Calculated maximum atomic spin moment and gap between filled and empty levels for point defects in crystals that contain copper

This table covers 11 point defects in crystals that contain copper. It shows maximum atomic spin moment and gap between filled and empty levels. Each value is an HSE06 result from VASP. Before these calculations, the crystal structures had been relaxed with another method, r2SCAN.

\begin{tabular}{lrrrr}
\hline
crystal & crystal structure & defect & max. spin moment of an atom (μB) & gap between filled and empty levels (eV) \\
\hline
BaCu2O2 & I4\_1/amd & Ni-doped, cell of 30 atoms & 0.985 & 2.4 \\
CuCSN & R3m & 12.5\% Co & 1.863 & 1.5 \\
CsCuC2 & P4\_2/mmc & P-doped, cell of 32 atoms & 0.266 & 0.8 \\
YCuO2 & R-3m & Cd-doped, cell of 28 atoms & 0.218 & 0.6 \\
Nb2Cu3O8 & P-1 & Mo-doped, cell of 26 atoms & 0.736 & 0.5 \\
AlGaCu2O4 & P-3m1 & 12.5\% Mg & 0.086 & 0.3 \\
CuBC4N4 & P-43m & Al-doped, cell of 40 atoms & 0.154 & 0.3 \\
CuInS2 & I-42d & Ta-doped, cell of 32 atoms & 1.227 & 0.2 \\
Cr4AlCuSe8 & F-43m & 12.5\% I & 3.441 & 0.0 \\
InCuO2 & R-3m & P-doped, cell of 28 atoms & 0.223 & 0.0 \\
Ga3InCu4O8 & P2/m & Cu vacancy (site 1 of 2), cell of 31 atoms & 0.273 & 0.0 \\
\hline
\end{tabular}

No clear link between gap between filled and empty levels and maximum atomic spin moment appears here.